Below are 6 iron vacancies. For each, the table gives defect formation energy and maximum gap near the Fermi level as calculated with PBEsol in GPAW 26.7.0.

```
crystal,crystal structure,defect,defect formation energy (eV),max. gap near the Fermi level (eV)
Fe2Se3O9,P6_3/m,"Fe vacancy, cell of 27 atoms",4.0,0.40
FePO3,R3m,"Fe vacancy, cell of 39 atoms",2.4,0.34
AlFeBi2O6,R3,"Fe vacancy, cell of 39 atoms",3.3,0.24
InFe3O6,R3,"Fe vacancy (site 2 of 3), cell of 39 atoms",2.7,0.24
FeRuS4,P2/m,"Fe vacancy, +1.5% biaxial strain in the (010) plane, cell of 23 atoms",3.1,0.22
FeS2,Pnnm,"Fe vacancy, cell of 23 atoms",3.3,0.22
```

The defect formation energy does not follow the maximum gap near the Fermi level in any clear way in these data. Defect energies are for neutral defects, with atoms exchanged with the pure elements.